The table lists 11 crystals of space group Imma that contain oxygen with their Debye temperature, shear modulus, density and Poisson's ratio, calculated with SevenNet-l3i5 in SevenNet 0.13.0. Whether every crystal listed here can actually be made is not settled by these calculations, and some are purely hypothetical.

| crystal | elastic Debye temperature (K) | shear modulus (GPa) | density (g/cm³) | Poisson's ratio |
|---|---|---|---|---|
| BaYO3 | 330.3 | 34.4 | 5.241 | 0.337 |
| GaBiO3 | 367.1 | 57.2 | 8.978 | 0.330 |
| ScAlO3 | 691.2 | 80.0 | 4.075 | 0.323 |
| CdAl2O4 | 585.1 | 75.8 | 4.990 | 0.321 |
| MgGaInO4 | 491.6 | 61.5 | 5.377 | 0.312 |
| ZnAlInO4 | 529.2 | 72.0 | 5.584 | 0.304 |
| MgZnGeO4 | 584.6 | 75.6 | 5.062 | 0.297 |
| MgAlGaO4 | 667.5 | 81.5 | 4.273 | 0.294 |
| CaZrO3 | 594.7 | 80.4 | 4.396 | 0.276 |
| Y2ZrHfO7 | 522.2 | 88.2 | 6.301 | 0.276 |
| LaYHf2O7 | 470.4 | 88.3 | 7.618 | 0.275 |

The Debye temperature and the density tend to move in opposite directions: a higher Debye temperature usually means a lower density. For Y2ZrHfO7 and BaYO3, the Debye temperature is 522.2 K and 330.3 K, and the density is 6.301 g/cm³ and 5.241 g/cm³. Here the crystal with the higher Debye temperature has the higher density, against the tendency. GaBiO3 has the highest density in the table, 8.978 g/cm³, and ScAlO3 the lowest, 4.075 g/cm³.